### Density and lattice parameter a of crystals of space group Im-3 that contain phosphorus

We calculated the density and lattice parameter a of 7 crystals of space group Im-3 that contain phosphorus with PBEsol in VASP, and the results are listed below. The mean atomic mass is not a result of the calculations. It follows directly from the formula.

| crystal | density (g/cm³) | mean atomic mass (u) | a (Å) |
|---|---|---|---|
| LaOs4P12 | 8.03 | 74.80 | 8.0717 |
| PrOs4P12 | 8.10 | 74.91 | 8.0532 |
| YOs4P12 | 7.79 | 71.85 | 8.0459 |
| LaRu4P12 | 5.87 | 53.82 | 8.0286 |
| IrP3 | 7.36 | 71.29 | 8.0142 |
| LaFe4P12 | 5.25 | 43.18 | 7.7428 |
| NiP3 | 4.35 | 37.90 | 7.7384 |

No crystal here goes above the lattice parameter a of LaOs4P12, which is 8.0717 Å, or below that of NiP3, which is 7.7384 Å. A higher density mostly goes with a larger lattice parameter a here, although the trend is not strict.

Not every crystal fits, though. PrOs4P12 has a higher density than LaOs4P12 (8.10 g/cm³ against 8.03 g/cm³), yet a smaller lattice parameter a (8.0532 Å against 8.0717 Å). The mean lattice parameter a is 8.0569 Å among the 3 crystals that contain osmium, compared with 7.8810 Å among the rest.